For 10 crystals of three elements, the table shows minimum direct gaps. These are results of r2SCAN calculations run in GPAW 26.7.0. The structures used here were relaxed in advance at the PBEsol level. The mean atomic mass comes from the formula, not from the calculations.

```
crystal          structure  minimum direct gap (eV)  mean atomic mass (u)
KCdCl3    cubic perovskite                    3.420                  51.6
MgHgS2               P-4m2                    1.632                  72.3
Al4GaAs5              Imm2                    1.859                  55.2
AlGa5P6                 Cm                    1.887                  46.8
ScAlN2                P3m1                    3.691                  25.0
Cs4SnS4              P-43m                    2.904                  86.5
Mg3TeC               Pm-3m                    1.182                  42.5
Ga3AlN4              P-43m                    2.962                  36.5
LiAlSi        half-Heusler                    1.968                  20.7
NaTlI2              P4/mmm                    2.777                 120.3
```

There is no clear relation between the mean atomic mass and the minimum direct gap in this table. The minimum direct gap ranges from 1.182 eV for Mg3TeC to 3.691 eV for ScAlN2.